# Formation energy, density and volume per atom of crystals of space group I4/mmm

For 17 crystals of space group I4/mmm, the formation energy, density and volume per atom were obtained from LDA calculations in VASP and are collected in the following table. The mean atomic mass in the table is not a result of the calculations but follows directly from the chemical formula.

```
crystal        formation energy (eV/atom)  mean atomic mass (u)  density (g/cm³)  volume per atom (Å³)
LiCl                                −1.96                    21             1.89                 18.64
Ca3Fe2O6                            −2.55                    30             4.48                 11.05
ZrTi4N5                             −2.14                    35             6.04                  9.71
Li3ICl2                             −1.79                    36             3.18                 19.02
ZrTi2C3                             −0.84                    37             5.74                 10.76
Sr3Fe2O6                            −2.51                    43             5.65                 12.56
Ni3Ru2Si10                          −0.43                    44             5.40                 13.52
Al4CuMo                             −0.21                    45             4.35                 17.02
Ba3Fe2O6                            −2.36                    56             6.40                 14.63
Mo4N3                               −0.56                    61             9.52                 10.62
Ti2Ta2PN3                           −1.27                    66             9.93                 11.09
AlCuPd2                             −0.66                    76             9.62                 13.09
NbMo2                               −0.10                    95             9.97                 15.82
CsRe2P2                             −0.27                   113             8.78                 21.45
Ta3Cu4                               0.08                   114            13.71                 13.79
Sn4Pb4Te3SeS4                       −0.40                   118             7.18                 27.38
CdBi2                                0.13                   177            10.88                 26.99
```

Of all entries, CdBi2 shows the highest formation energy (0.13 eV/atom) and Ca3Fe2O6 the lowest (−2.55 eV/atom). In most cases, the formation energy is higher where the mean atomic mass is higher.

Contrary to this tendency, Ba3Fe2O6 has a higher mean atomic mass than ZrTi2C3 (56 u against 37 u), while its formation energy is lower (−2.36 eV/atom against −0.84 eV/atom). When the crystals are grouped, the 3 that contain iron show a mean formation energy of −2.47 eV/atom, while the remainder show −0.74 eV/atom.

The volumes obtained with LDA are usually slightly underestimated, and the densities are therefore slightly overestimated.